**Computed substitution energy, change in volume per atom and maximum gap near the Fermi level for silicon-doped crystals**

The values in the table are the substitution energy, change in volume per atom and maximum gap near the Fermi level of 11 silicon-doped crystals, each calculated with PBEsol in VASP.

| crystal | crystal structure | defect | substitution energy (eV) | change in volume (%) | max. gap near the Fermi level (eV) |
|---|---|---|---|---|---|
| Mg3ZnGe2O8 | R-3m | Si-doped, cell of 28 atoms | -2.945 | -1.612 | 2.6 |
| AlGaInN3 | Imm2 | Si-doped, cell of 30 atoms | -1.662 | -2.521 | 1.5 |
| ZnCu2GeS4 | I-4 | Si-doped, cell of 32 atoms | -0.822 | -0.829 | 0.8 |
| Ga2InN3 | I-4m2 | Si-doped, +2% biaxial strain in the (001) plane, cell of 30 atoms | -0.701 | -0.281 | 0.7 |
| Al2GaSb3 | P3m1 | Si-doped, cell of 24 atoms | 0.881 | -2.204 | 0.6 |
| InAlN2 | P3m1 | Si-doped, cell of 32 atoms | 1.500 | 0.070 | 0.3 |
| Al2CdS4 | spinel | Si-doped, cell of 28 atoms | 2.399 | -0.028 | 1.4 |
| GaAlN2 | P3m1 | Si-doped, cell of 48 atoms | 2.434 | 0.268 | 2.3 |
| AlN | P6_3/mmc | Si-doped, cell of 32 atoms | 3.122 | -0.090 | 2.5 |
| Al2O3 | R-3c | Si-doped, cell of 40 atoms | 5.029 | 1.310 | 4.6 |
| BN | wurtzite | Si-doped, −0.75% biaxial strain in the (0001) plane, cell of 36 atoms | 11.791 | 2.566 | 2.6 |

The substitution energy and the change in volume per atom tended to go up together in this table. Not every pair followed this tendency. Si-doped Al2GaSb3 had the higher substitution energy (0.881 eV against -0.822 eV for Si-doped ZnCu2GeS4), yet its change in volume per atom was smaller: -2.204 % against -0.829 %. No crystal in the table exceeded the substitution energy of Si-doped BN, which came to 11.791 eV, and none fell below the -2.945 eV of Si-doped Mg3ZnGe2O8. The defect energies were for neutral defects, with atoms taken from or given to the pure elements.